### Crystals with the rock-salt structure: density of states near the Fermi level, density and lattice parameter a

Using Quantum ESPRESSO, the density of states near the Fermi level, density and lattice parameter a were calculated at the PW91 level for 10 crystals with the rock-salt structure, and the values are summarised in the following table. The mean atomic mass is not a calculated quantity but follows directly from the chemical formula.

```json
[
  {"crystal": "InTe", "mean atomic mass (u)": 121, "DOS within 0.2 eV of the Fermi level (states/eV per atom)": 0.50, "density (g/cm³)": 6.5, "a (Å)": 6.276},
  {"crystal": "LuBi", "mean atomic mass (u)": 192, "DOS within 0.2 eV of the Fermi level (states/eV per atom)": 0.14, "density (g/cm³)": 10.6, "a (Å)": 6.213},
  {"crystal": "YSb", "mean atomic mass (u)": 105, "DOS within 0.2 eV of the Fermi level (states/eV per atom)": 0.14, "density (g/cm³)": 5.9, "a (Å)": 6.199},
  {"crystal": "ScBi", "mean atomic mass (u)": 127, "DOS within 0.2 eV of the Fermi level (states/eV per atom)": 0.20, "density (g/cm³)": 7.7, "a (Å)": 6.022},
  {"crystal": "ScSb", "mean atomic mass (u)": 83, "DOS within 0.2 eV of the Fermi level (states/eV per atom)": 0.18, "density (g/cm³)": 5.5, "a (Å)": 5.879},
  {"crystal": "YSe", "mean atomic mass (u)": 84, "DOS within 0.2 eV of the Fermi level (states/eV per atom)": 0.52, "density (g/cm³)": 5.8, "a (Å)": 5.766},
  {"crystal": "ScAs", "mean atomic mass (u)": 60, "DOS within 0.2 eV of the Fermi level (states/eV per atom)": 0.13, "density (g/cm³)": 4.8, "a (Å)": 5.482},
  {"crystal": "ScP", "mean atomic mass (u)": 38, "DOS within 0.2 eV of the Fermi level (states/eV per atom)": 0.13, "density (g/cm³)": 3.4, "a (Å)": 5.311},
  {"crystal": "ScS", "mean atomic mass (u)": 39, "DOS within 0.2 eV of the Fermi level (states/eV per atom)": 0.54, "density (g/cm³)": 3.6, "a (Å)": 5.214},
  {"crystal": "SiC", "mean atomic mass (u)": 20, "DOS within 0.2 eV of the Fermi level (states/eV per atom)": 0.15, "density (g/cm³)": 4.0, "a (Å)": 4.063}
]
```

At 6.276 Å, the lattice parameter a of InTe is the largest in the set. The smallest value, 4.063 Å, belongs to SiC. Broadly speaking, the mean atomic mass follows the lattice parameter a: where one is larger, the other is usually higher. This tendency is not without exceptions. InTe has a larger lattice parameter a than LuBi (6.276 Å against 6.213 Å), yet its mean atomic mass is lower (121 u against 192 u). InTe and LuBi are almost indistinguishable in lattice parameter a (6.276 Å against 6.213 Å), yet their mean atomic mass differs substantially, being 121 u for InTe and 192 u for LuBi.